**Crystals that contain sulfur and their Young's modulus, Debye temperature and volume per atom**

Calculations with Stillinger-Weber, carried out in LAMMPS, yielded the Young's modulus, Debye temperature and volume per atom of the 19 crystals that contain sulfur shown in the table. No calculation is involved in the mean atomic mass, which is given by the formula of each crystal.

```
crystal,Young's modulus (GPa),mean atomic mass (u),elastic Debye temperature (K),volume per atom (Å³)
Cd2Hg2Te2SeS (Pmm2),53.6,124,184.9,29.9
Hg6Te2Se3S (P3m1),44.9,144,155.2,29.3
Cd3HgTe2S2 (Cm),61.6,107,212.9,29.1
ZnCd4Te2Se2S (Cm),67.5,96,234.9,28.3
Hg4TeSeS2 (P3m1),48.6,134,165.4,27.7
Cd3TeS2 (P3m1),76.0,88,261.0,27.6
Zn4Hg4Te5S3 (P3m1),51.9,112,185.8,27.1
Cd3Se2S (I-4m2),85.3,88,276.7,26.7
Zn8Te5Se2S (Pm),81.2,84,268.2,25.9
Hg5SeS4 (I-4m2),61.5,121,194.0,25.7
CdHgS2 (P6_3mc),83.2,94,258.0,25.0
CdHgS2 (Pmn2_1),83.3,94,258.2,25.0
ZnCdHgS3 (Imm2),74.7,79,260.6,23.1
ZnHgS2 (P3m1),76.1,83,254.4,22.3
Zn3Cd2HgS6 (P1),75.7,68,282.2,22.3
Zn2CdHgS4 (P3m1),86.4,72,295.6,22.2
Zn3CdSeS3 (Amm2),95.0,60,335.0,21.8
Zn5SeS4 (Cm),76.9,53,314.3,20.5
ZnS (zinc blende),60.0,49,286.8,19.7
```

Among the crystals listed, Cd2Hg2Te2SeS has the largest volume per atom, at 29.9 Å³, and ZnS the smallest, at 19.7 Å³. In most cases, the mean atomic mass is higher where the volume per atom is larger. One departure is seen for Cd3TeS2, whose volume per atom of 27.6 Å³ is larger than the 25.7 Å³ of Hg5SeS4, while its mean atomic mass of 88 u is lower than the 121 u of Hg5SeS4.